Crystals of space group P3m1: minimum direct gaps

Calculations with HSE06+D3(BJ)-ATM, carried out in the unnamed plane-wave code, provide the minimum direct gaps of the 12 crystals of space group P3m1 listed in the table below. The calculations were performed on crystal structures that had first been relaxed with PBEsol. The column for the mean atomic mass is derived from the formula of each crystal rather than from the calculations.

| crystal | minimum direct gap (eV) | mean atomic mass (u) |
|---|---|---|
| TaInN2 | 0.4 | 80.95 |
| Cd6TeSeS4 | 0.5 | 84.11 |
| AlIn5N6 | 1.0 | 57.09 |
| Cd5HgSe6 | 1.1 | 103.04 |
| Cd5HgTe6 | 1.2 | 127.35 |
| Cd5HgS6 | 1.7 | 79.58 |
| Mg6TeSeS4 | 2.1 | 40.05 |
| Al2Ga3InN6 | 2.3 | 38.50 |
| YAl2Ga3N6 | 3.2 | 36.34 |
| AlGa5N6 | 3.4 | 38.30 |
| ScAl2Ga3N6 | 3.9 | 32.68 |
| AlB5N6 | 6.0 | 13.76 |

As a general tendency, rather than a rule, the crystals with a higher mean atomic mass are those with a smaller minimum direct gap. Compared with TaInN2, Cd5HgTe6 has the higher mean atomic mass (127.35 u against 80.95 u) and nevertheless the larger minimum direct gap (1.2 eV against 0.4 eV), contrary to the tendency.